For 13 point defects in crystals that contain lithium we calculated the defect formation energy and outward shift of the neighbours with PET-OMat-S, using UPET, and the results are collected in the table below.

```
crystal     crystal structure                                             defect  defect formation energy (eV)  mean outward shift of neighbours (Å)
Li6BrClO2              P4/mmm                       Br vacancy, cell of 39 atoms                           3.9                                 0.033
Li3BS3                   Pnma          S vacancy (site 2 of 2), cell of 27 atoms                           3.8                                -0.174
Li2TaNbO6                  R3  Nb-on-Li antisite (site 1 of 2), cell of 40 atoms                           2.5                                -0.011
LiMgSb           half-Heusler                       Sb vacancy, cell of 23 atoms                           2.5                                -0.096
Li2SnN2                 P-3m1                Li-on-Sn antisite, cell of 30 atoms                           2.4                                 0.112
Na2Li4HgPb             P4/mmm                Na-on-Pb antisite, cell of 32 atoms                           1.4                                 0.205
LiMnAs                 P4/nmm                As-on-Mn antisite, cell of 24 atoms                           1.2                                 0.288
LiSc2Co               Heusler                Sc-on-Li antisite, cell of 32 atoms                           0.9                                 0.103
LiAg                     P3m1         Ag vacancy (site 1 of 2), cell of 35 atoms                           0.8                                -0.033
Li2Si                    R-3m        Li vacancy (11-fold site), cell of 23 atoms                           0.8                                -0.065
Li2Ga                    Cmcm        Li vacancy (14-fold site), cell of 35 atoms                           0.2                                -0.131
Li2Mg                    Cmcm                Li-on-Mg antisite, cell of 36 atoms                           0.0                                -0.004
Li3NbTe2S2               Cmm2                 S-on-Te antisite, cell of 32 atoms                          -1.0                                -0.294
```

Within this table, the outward shift of the neighbours and the defect formation energy show no clear relation to each other. The largest outward shift of the neighbours in the table belongs to the As-on-Mn antisite in LiMnAs, at 0.288 Å, while the S-on-Te antisite in Li3NbTe2S2 has the smallest, at -0.294 Å. The defects here carry no charge, and their energies assume exchange of atoms with the pure elements.